**The calculated surface energy, band gap and mean nearest-neighbour distance of a set of films that contain magnesium**

What follows is a set of 7 films that contain magnesium, with the surface energy, band gap and mean nearest-neighbour distance of each worked out by calculation with r2SCAN in GPAW.

```
crystal         crystal structure    film  surface energy (J/m²)  band gap (eV)  mean nearest-neighbour distance (Å)
MgTe(10-10)              wurtzite   7.9 Å                    0.3          3.129                                 2.72
MgCdSeS(11-20)               P3m1   6.3 Å                    0.5          2.879                                 2.46
MgSe(001)               rock salt  16.3 Å                    0.4          2.575                                 2.69
MgCdHgTe3(010)               Imm2   9.2 Å                    0.3          1.703                                 2.77
MgS(10-10)               wurtzite   7.0 Å                    0.6          3.922                                 2.36
Mg2Ge(111)           antifluorite  14.7 Å                    0.7          0.716                                 2.73
SrMgSe2(110)               P4/mmm   8.9 Å                    0.3          1.569                                 2.81
```

For band gap, MgS(10-10) sits at the upper end of the table with 3.922 eV and Mg2Ge(111) at the lower end with 0.716 eV. Where the mean nearest-neighbour distance is larger, the band gap is usually smaller.

The trend is not without exceptions. The mean nearest-neighbour distance of MgTe(10-10) is larger than that of MgCdSeS(11-20), 2.72 Å compared with 2.46 Å, but the band gap of MgTe(10-10) is larger: 3.129 eV against 2.879 eV. A similar mean nearest-neighbour distance need not mean a similar band gap. MgTe(10-10) and Mg2Ge(111) are all but level on mean nearest-neighbour distance, at 2.72 Å and 2.73 Å, but their band gap comes to 3.129 eV and 0.716 eV respectively.